Using PBEsol in VASP 6.6.1, we calculated the net spin moment per atom, mean nearest-neighbour distance and density of 6 crystals that contain oxygen, and the results are listed below.

| crystal | structure | net moment per atom (μB) | mean nearest-neighbour distance (Å) | density (g/cm³) |
|---|---|---|---|---|
| MnSeO4 | Cmcm | 0.833 | 1.74 | 4.20 |
| HfV2GeO8 | P-4m2 | 0.166 | 1.90 | 6.84 |
| SrNiO2 | P4/mmm | 0.138 | 2.07 | 5.88 |
| Sr2TaFeO6 | P4/mmm | 0.348 | 2.09 | 6.85 |
| La2HfNiO6 | P4/mmm | 0.056 | 2.09 | 8.08 |
| Na2LaNdO4 | I-4m2 | 0.375 | 2.38 | 5.28 |

Crystals with a larger net spin moment per atom tend to have a lower density, though there are exceptions. Exceptions exist. For Sr2TaFeO6, the net spin moment per atom is 0.348 μB and the density 6.85 g/cm³, for SrNiO2 they are 0.138 μB and 5.88 g/cm³, so the net spin moment per atom of Sr2TaFeO6 is larger while its density is higher. Of all entries, MnSeO4 has the largest net spin moment per atom at 0.833 μB, and La2HfNiO6 has the smallest net spin moment per atom at 0.056 μB.